# Maximum shift of a host atom and outward shift of the neighbours of point defects in crystals that contain sulfur

For each of 15 point defects in crystals that contain sulfur, the workflow calculated the maximum shift of a host atom and outward shift of the neighbours with SevenNet-0+D3(BJ), using SevenNet. The results are collected in the following table.

```
crystal      crystal structure                                                                              defect  max. shift of a host atom (Å)  mean outward shift of neighbours (Å)
Zr2Hf3Se7S3               P3m1                                          Se vacancy (site 7 of 7), cell of 59 atoms                          0.151                                  0.15
Hf3SeS5                   P3m1                                           S vacancy (site 2 of 5), cell of 35 atoms                          0.121                                  0.12
Zr3HfSe6S2                  Pm                                          Se vacancy (site 2 of 6), cell of 23 atoms                          0.117                                  0.09
Mo2TeSe2S                 P3m1                                   Te-on-Se antisite (site 1 of 2), cell of 24 atoms                          0.069                                  0.07
Hf5Se9S                   P3m1                                                  Se-on-S antisite, cell of 60 atoms                          0.043                                  0.04
WMoTeS3                   P3m1                                           S vacancy (site 5 of 6), cell of 35 atoms                          0.067                                 -0.01
WMoS4                    P-6m2  S vacancy (next to 3 Mo), +2% biaxial strain in the (0001) plane, cell of 23 atoms                          0.086                                 -0.03
Bi4Te3S3                  P2/m                                    S-on-Te antisite (3-fold site), cell of 30 atoms                          0.081                                 -0.04
Sn2Se3S                   P3m1                                   S-on-Sn antisite (next to 6 Se), cell of 24 atoms                          0.147                                 -0.04
SbSI                      Pnma                                                         S vacancy, cell of 23 atoms                          0.593                                 -0.17
Al2CdS4                    I-4                                                        Cd vacancy, cell of 34 atoms                          0.234                                 -0.22
Ga3InSe2S2                P3m1                                          Se vacancy (site 2 of 2), cell of 31 atoms                          0.264                                 -0.26
Cd3Hg2Se2S3                R3m                                         Se vacancy (next to 4 Cd), cell of 39 atoms                          0.646                                 -0.35
La3AgGeS7                 P6_3                                           S vacancy (site 3 of 3), cell of 23 atoms                          0.389                                 -0.39
Ga4Se3S                   P3m1                                          Ga vacancy (site 3 of 4), cell of 31 atoms                          1.127                                 -0.62
```

Among all entries, the Ga vacancy in Ga4Se3S shows the largest maximum shift of a host atom and the Se-on-S antisite in Hf5Se9S the smallest maximum shift of a host atom, with values of 1.127 Å and 0.043 Å respectively. In general, a larger maximum shift of a host atom goes along with a smaller outward shift of the neighbours in these crystals, with some exceptions.

Not every pair fits the tendency. The maximum shift of a host atom of the Se vacancy in Zr2Hf3Se7S3 (0.151 Å) is larger than that of the S vacancy in WMoTeS3 (0.067 Å), but the outward shift of the neighbours of the Se vacancy in Zr2Hf3Se7S3, 0.15 Å, is larger than the -0.01 Å found for the S vacancy in WMoTeS3. The tendency is broken by the S vacancy in Hf3SeS5 and the Se-on-S antisite in Hf5Se9S as well, since the S vacancy in Hf3SeS5 has the larger maximum shift of a host atom (0.121 Å against 0.043 Å) while its outward shift of the neighbours, 0.12 Å, is larger than the 0.04 Å of the Se-on-S antisite in Hf5Se9S.